The numbers below are calculated, not measured. They give density of states near the Fermi level, density and Fermi velocity for 16 crystals of two elements, from LDA runs in CP2K.

| crystal | DOS within 0.2 eV of the Fermi level (states/eV per atom) | density (g/cm³) | mean Fermi velocity (×10⁵ m/s) |
|---|---|---|---|
| MnCo2 (CdI2 type) | 1.499 | 9.802 | 2.9 |
| ScSe (zinc blende) | 0.648 | 3.997 | 4.3 |
| BP (NiAs type) | 0.262 | 3.484 | 10.4 |
| CuO (P4_2/mmc) | 0.540 | 6.291 | 3.1 |
| CoCu (WC type) | 1.032 | 9.530 | 3.2 |
| HS (zinc blende) | 0.467 | 2.744 | 7.2 |
| PbBi (WC type) | 0.533 | 11.792 | 11.9 |
| YCu (CsCl type) | 0.578 | 6.558 | 5.9 |
| Mg2Zn (antifluorite) | 0.456 | 2.944 | 9.7 |
| Al3Cu (Cmmm) | 0.338 | 4.224 | 10.5 |
| LaCd (CsCl type) | 1.199 | 7.378 | 3.6 |
| SiSn (CsCl type) | 0.522 | 6.055 | 14.5 |
| LaTe (CsCl type) | 0.919 | 7.618 | 4.1 |
| CuO (rock salt) | 0.677 | 7.400 | 5.0 |
| NiMo (P4/mmm) | 1.020 | 10.322 | 4.1 |
| YCd (CsCl type) | 1.184 | 6.912 | 2.9 |

PbBi has the highest density, at 11.792 g/cm³. HS has the lowest, at 2.744 g/cm³. Crystals with a higher density mostly have a higher density of states near the Fermi level as well. It's a tendency, not a rule. YCd and PbBi are a counterexample. With 11.792 g/cm³ against 6.912 g/cm³, PbBi has the higher density. But its density of states near the Fermi level is lower: 0.533 states/eV per atom, against 1.184 states/eV per atom for YCd. Compare LaCd and CuO (rock salt). Their densities are close, 7.378 g/cm³ and 7.400 g/cm³. Their densities of states near the Fermi level, 1.199 states/eV per atom and 0.677 states/eV per atom, are clearly apart.